### Results for crystals that contain silicon: minimum direct gaps

For 12 crystals that contain silicon, the table gives the minimum direct gaps as calculated with rSCAN. The calculations were run in VASP. The calculations start from structures that were relaxed earlier with PBEsol. The mean atomic mass follows from the formula of each crystal, so it is known before any calculation is run.

```
crystal,minimum direct gap (eV),mean atomic mass (u)
SiO2 (P3_221),6.706,20.03
ZrSi2O6 (C222),5.792,27.04
Si3N4 (P31c),5.332,20.04
Si3N4 (P6_3/m),5.170,20.04
Si3GeO8 (Pmmm),4.699,23.74
Zr2SiGeO8 (Pmmm),1.947,34.26
Tl2SiSe3 (P-1),1.852,112.29
TiSi3O8 (P2/m),1.572,21.68
ZnSiAs2 (I-42d),1.397,60.83
SiGe (Pmma),0.798,50.36
CdCu2SiTe4 (I-42m),0.755,97.25
Ru2SiGe (P2_1),0.363,75.71
```

The mean atomic mass mostly runs against the minimum direct gap, so that a larger minimum direct gap tends to come with a lower mean atomic mass. This does not hold for Tl2SiSe3 and SiGe. Although Tl2SiSe3 has the larger minimum direct gap of the two (1.852 eV against 0.798 eV), its mean atomic mass is higher, at 112.29 u against 50.36 u. The two ends of the minimum direct gap column are SiO2, whose value of 6.706 eV is the largest, and Ru2SiGe, whose value of 0.363 eV is the smallest.